We calculated the effective hole mass, effective electron mass and band gap of 14 crystals that contain arsenic. The method was rSCAN, and the runs were done in GPAW. The mean atomic mass needs no calculation of this kind. You can read it off the formula.

```
crystal       structure  mean atomic mass (u)  hole mass (mₑ)  electron mass (mₑ)  band gap (eV)
AlAs        zinc blende                  51.0             0.3               0.313            1.8
AlIn2As3          I-4m2                  80.2             0.1               0.054            0.8
B3Sb2As            P3m1                  58.5             0.2               0.304            0.9
Al2SbAs           P-4m2                  62.7             0.2               0.182            1.1
Al3AsP2            P3m1                  36.3             0.3               0.327            1.7
Al2Ga2AsP3           Pm                  45.2             0.2               0.369            1.6
BAs         zinc blende                  42.9             0.2               0.286            1.4
B2SbAs              R3m                  54.6             0.2               0.302            0.9
Mg3As2            Pn-3m                  44.6             0.6               0.122            1.2
AlGa2SbAs2        I-4m2                  73.0             0.1               0.066            0.7
Al2InSbAs2        I-4m2                  73.4             0.2               0.110            1.1
AlB2As3           I-4m2                  45.6             0.2               0.338            0.9
AlInAsP            Pmm2                  61.9             0.2               0.307            1.5
AlGa2As3          I-4m2                  65.2             0.2               0.081            1.4
```

The mean atomic mass and the effective electron mass tend to go opposite ways. A higher mean atomic mass usually comes with a smaller effective electron mass. There can be exceptions. Not every pair follows this. For AlInAsP, the mean atomic mass is 61.9 u, above the 44.6 u of Mg3As2. But the effective electron mass of AlInAsP is 0.307 mₑ, which is larger than the 0.122 mₑ of Mg3As2. Calculations like these do not tell us whether all of these crystals can be made. Some of them exist only on paper.